**Ionisation energy, band gap, electron affinity and mean nearest-neighbour distance of single layers that contain sulfur**

We calculated the ionisation energy, band gap, electron affinity and mean nearest-neighbour distance of 10 single layers that contain sulfur with r2SCAN+SOC. The calculations used the unnamed code. The table gives the results.

```
crystal    ionisation energy (eV)  band gap (eV)  electron affinity (eV)  mean nearest-neighbour distance (Å)
Cu2SO4                      5.432           2.40                     3.0                               1.5864
Au2SO4                      5.893           2.02                     3.9                               1.6447
WMoS4                       5.923           1.66                     4.3                               2.4039
PtS2                        6.590           2.01                     4.6                               2.3897
NbReS4                      5.879           1.19                     4.7                               2.4024
ZrS2                        6.774           1.54                     5.2                               2.5699
TaRhS4                      6.174           0.71                     5.5                               2.3750
HfSeS                       6.802           1.12                     5.7                               2.6066
TiS2                        6.078           0.31                     5.8                               2.4237
TiSn3SeS7                   6.752           0.78                     6.0                               2.5022
```

The mean nearest-neighbour distance ranges from 1.5864 Å for Cu2SO4 to 2.6066 Å for HfSeS. Crystals with a higher ionisation energy tend to have a larger mean nearest-neighbour distance. Compare PtS2 with WMoS4. The ionisation energy of PtS2 is higher, at 6.590 eV against 5.923 eV. But its mean nearest-neighbour distance is smaller, at 2.3897 Å against 2.4039 Å. Likewise, TaRhS4 has a higher ionisation energy than NbReS4 (6.174 eV vs. 5.879 eV) but a smaller mean nearest-neighbour distance (2.3750 Å vs. 2.4024 Å). Au2SO4 and WMoS4 have nearly the same ionisation energy, 5.893 eV and 5.923 eV. Their mean nearest-neighbour distances differ clearly: 1.6447 Å and 2.4039 Å.